**Calculated maximum atomic spin moment, mean nearest-neighbour distance and density of crystals of space group P4/mmm that contain nitrogen**

For 9 crystals of space group P4/mmm that contain nitrogen, the maximum atomic spin moment, mean nearest-neighbour distance and density were computed with PBEsol, using VASP. The results are given in the table. Unlike the other columns, the mean atomic mass follows from the chemical formula and needs no calculation.

<table>
<tr><th>crystal</th><th>max. spin moment of an atom (μB)</th><th>mean nearest-neighbour distance (Å)</th><th>mean atomic mass (u)</th><th>density (g/cm³)</th></tr>
<tr><td>Fe2Ni2N</td><td>2.37</td><td>2.0050</td><td>48.6</td><td>7.9</td></tr>
<tr><td>GaInCo6N2</td><td>0.77</td><td>2.0178</td><td>56.6</td><td>9.0</td></tr>
<tr><td>Ti3CrN4</td><td>2.14</td><td>2.0483</td><td>31.5</td><td>5.7</td></tr>
<tr><td>Mn6ZnAgCN</td><td>3.14</td><td>2.0486</td><td>52.9</td><td>8.0</td></tr>
<tr><td>NbCrN2</td><td>2.35</td><td>2.1086</td><td>43.2</td><td>7.4</td></tr>
<tr><td>TaNb4VN6</td><td>0.75</td><td>2.1255</td><td>57.3</td><td>9.3</td></tr>
<tr><td>ZrHfV2N4</td><td>0.84</td><td>2.1601</td><td>53.5</td><td>8.6</td></tr>
<tr><td>Hf5CrN6</td><td>2.56</td><td>2.1668</td><td>85.7</td><td>12.9</td></tr>
<tr><td>GdYN2</td><td>6.79</td><td>2.4447</td><td>68.5</td><td>7.8</td></tr>
</table>

Crystals with a higher mean atomic mass mostly have a larger mean nearest-neighbour distance as well, though this is a tendency and not a strict rule. Compare GaInCo6N2 with NbCrN2. Although GaInCo6N2 has the higher mean atomic mass (56.6 u versus 43.2 u), its mean nearest-neighbour distance of 2.0178 Å is smaller than the 2.1086 Å of NbCrN2. Looking at the mean nearest-neighbour distance column, the largest value is 2.4447 Å for GdYN2 and the smallest is 2.0050 Å for Fe2Ni2N.